# Table of crystals of space group I-4 with lattice parameter a, band gap and formation energy

6 crystals of space group I-4, each with its lattice parameter a, band gap and formation energy. The numbers come from my optB88-vdW calculations in VASP.

```
crystal      a (Å)  band gap (eV)  formation energy (eV/atom)
AlGaCuAgTe4   6.16          0.000                       −0.29
BeAu2SnS4     5.67          0.000                       −0.42
NaGa2AgTe4    6.68          0.601                       −0.39
BeAg2SnS4     5.75          0.847                       −0.58
Na2BeSnS4     6.33          2.197                       −1.06
Li2BeSnS4     5.56          2.364                       −1.14
```

The formation energy and the band gap tend to move in opposite directions here. Compare NaGa2AgTe4 and BeAu2SnS4. The formation energy of NaGa2AgTe4 is higher (−0.39 eV/atom against −0.42 eV/atom), but its band gap, 0.601 eV, is larger than that of BeAu2SnS4, 0.000 eV. I split the table: 3 crystals contain silver, with a mean band gap of 0.483 eV. The rest have a mean of 1.520 eV.